# Computed volume per atom, formation energy and density, crystals of three elements

Calculated volume per atom, formation energy and density for 11 crystals of three elements are tabulated here. Method: r2SCAN, program: the unnamed code. The atomic mass column is taken from the formula and was not calculated.

| crystal | structure | volume per atom (Å³) | mean atomic mass (u) | formation energy (eV/atom) | density (g/cm³) |
|---|---|---|---|---|---|
| AlIn2P3 | P3m1 | 23.93 | 58 | -0.473 | 4.04 |
| Ga4SbP3 | R3m | 22.25 | 62 | -0.385 | 4.61 |
| SrGeSe3 | R32 | 27.86 | 79 | -0.778 | 4.74 |
| MgZn2Te3 | Pmm2 | 30.27 | 90 | -0.714 | 4.92 |
| Sc3GaN4 | P4/mmm | 10.96 | 33 | -1.647 | 4.93 |
| Ga3InSb4 | R3m | 30.41 | 101 | -0.216 | 5.54 |
| Zn3SnO4 | P4/mmm | 11.72 | 47 | -1.157 | 6.71 |
| Y2Ni2Ge | Immm | 18.14 | 74 | -0.636 | 6.74 |
| Hg3TeS2 | P3m1 | 29.04 | 132 | -0.180 | 7.56 |
| TaNb2In | P2/m | 19.41 | 120 | 0.191 | 10.30 |
| ZrWN2 | P3m1 | 11.08 | 76 | -0.840 | 11.36 |

TaNb2In has the highest formation energy (0.191 eV/atom), Sc3GaN4 the lowest (-1.647 eV/atom). Where the mean atomic mass is higher, the formation energy is higher in most cases. Not every pair follows this. For SrGeSe3 the mean atomic mass is 79 u, for AlIn2P3 it is 58 u, yet the formation energy of SrGeSe3, at -0.778 eV/atom, is lower than the -0.473 eV/atom of AlIn2P3. The mean formation energy is -0.166 eV/atom among the 3 crystals that contain indium and -0.792 eV/atom among the rest.